## Density, lattice parameter b and volume per atom for crystals of space group Pm that contain nitrogen

This table gives the density, lattice parameter b and volume per atom of 7 crystals of space group Pm that contain nitrogen. Every value was computed with PET-MAD-S 1.6+D3(BJ) using UPET.

```
crystal       density (g/cm³)  b (Å)  volume per atom (Å³)
Y2AlGa3In2N8             5.69  3.399                 13.78
YAl2Ga4InN8              5.48  3.260                 12.28
Hf3SiGe2N8               6.99  3.218                 13.93
Al3InN4                  4.55  3.187                 11.49
HfSi3GeSnN8              5.42  3.084                 12.38
HfSi4GeN8                4.86  2.998                 11.60
Si3Ge3N8                 4.38  2.980                 11.23
```

Crystals with a larger volume per atom mostly have a higher density as well, though not without exceptions. For HfSi3GeSnN8 (volume per atom 12.38 Å³, density 5.42 g/cm³) and YAl2Ga4InN8 (volume per atom 12.28 Å³, density 5.48 g/cm³), the tendency fails: the larger volume per atom belongs to HfSi3GeSnN8, yet its density is lower. Dividing mean atomic mass by volume per atom gives density. The factor 1.6605 converts u per Å³ into g/cm³. Values of density range from 4.38 g/cm³ for Si3Ge3N8 up to 6.99 g/cm³ for Hf3SiGe2N8.

Whether every one of these crystals can be made is not shown by calculations like these, and some exist only on paper.